Below you'll find the band gaps of 7 crystals of space group P2/c. Everything was calculated in VASP 6.6.1 at the SCAN level. The atomic positions and cells were relaxed with PBEsol first. The mean atomic mass is fixed by the formula alone and isn't an output of the calculations.

```
crystal  band gap (eV)  mean atomic mass (u)
MnWO4            1.010                 50.46
DyTaO4           1.350                 67.91
ZrTiO4           3.270                 33.85
GdTaO4           4.353                 67.03
LuTaO4           4.457                 69.99
YTaO4            4.466                 55.64
ScTaO4           4.581                 48.32
```

ScTaO4 has the largest band gap here, 4.581 eV. At the other end is MnWO4, with 1.010 eV. There's no obvious trend connecting mean atomic mass with band gap in these data. DyTaO4 and GdTaO4 have nearly the same mean atomic mass, 67.91 u and 67.03 u, but their band gap differs clearly: 1.350 eV against 4.353 eV.